Computed with PBEsol (GPAW 26.7.0): minimum direct gap and volume per atom for 18 crystals that contain yttrium. Mean atomic mass comes straight from the formula, not from the calculations.

| crystal | structure | minimum direct gap (eV) | mean atomic mass (u) | volume per atom (Å³) |
|---|---|---|---|---|
| CsYHgSe3 | Cmcm | 1.42 | 109.9 | 30.43 |
| Y4AlGaAs6 | P3m1 | 0.55 | 75.2 | 29.29 |
| NaYSO | P3m1 | 3.43 | 40.0 | 24.87 |
| NaY2CuS4 | Cmcm | 0.95 | 49.1 | 20.88 |
| YAlS3 | R32 | 1.79 | 42.4 | 20.81 |
| YSc2F9 | Cmmm | 6.43 | 29.2 | 17.56 |
| KYHf2O6 | Amm2 | 4.43 | 58.1 | 13.76 |
| YInN2 | I4_1/amd | 1.47 | 57.9 | 13.44 |
| YAsO4 | I4_1/amd | 3.83 | 38.0 | 13.07 |
| YSc2InN4 | I-4m2 | 0.69 | 43.7 | 12.31 |
| YTaO4 | C2/c | 4.07 | 55.6 | 12.04 |
| YSc4InN6 | C2/m | 1.44 | 39.0 | 11.90 |
| YScBN3 | Imm2 | 0.77 | 31.1 | 11.54 |
| KYTi2O6 | I-42m | 2.11 | 32.0 | 11.29 |
| YAlO3 | R-3 | 4.84 | 32.8 | 11.21 |
| YCoO3 | R-3c | 0.30 | 39.2 | 9.98 |
| YH3O3 | P6_3 | 4.03 | 20.0 | 8.30 |
| YBO3 | cubic perovskite | 3.74 | 29.5 | 8.14 |

A higher mean atomic mass usually goes with a larger volume per atom. One exception is YCoO3. Its mean atomic mass is higher than that of YSc2F9 (39.2 u vs 29.2 u), but its volume per atom is smaller (9.98 Å³ vs 17.56 Å³). The 3 crystals that contain sulfur have a mean volume per atom of 22.19 Å³, the others 14.28 Å³.